Here we have 9 films with (001) faces, and for each one the table lists the work function and density of states near the Fermi level, which we calculated with PBE+rVV10L in VASP. We took the structures as relaxed with PBE and then ran the calculations on them.

| crystal | crystal structure | film | work function (eV) | DOS within 0.2 eV of the Fermi level (states/eV per atom) |
|---|---|---|---|---|
| Tc(001) | fcc | 7.7 Å | 4.5 | 1.3 |
| Fe(001) | bcc | 9.9 Å | 4.0 | 1.2 |
| AlCo(001) | P2_13 | 11.5 Å | 4.6 | 1.1 |
| MgZnCuO3(001) | – | 9 Å, Cu at the surface | 5.7 | 0.8 |
| Nb3Mo4(001) | C2/m | 21.3 Å | 3.7 | 0.7 |
| In(001) | I4/mmm | 11.6 Å | 4.0 | 0.6 |
| TiSi2(001) | Fddd | 10.7 Å | 3.8 | 0.6 |
| LaB12(001) | Fm-3m | 7.6 Å | 4.7 | 0.4 |
| Al6Ni2Cu4Pt3(001) | – | 13 Å, Ni at the surface | 4.3 | 0.3 |

The density of states near the Fermi level spans from 0.3 states/eV per atom for Al6Ni2Cu4Pt3(001) up to 1.3 states/eV per atom for Tc(001). So here the work function doesn't follow the density of states near the Fermi level in any obvious way.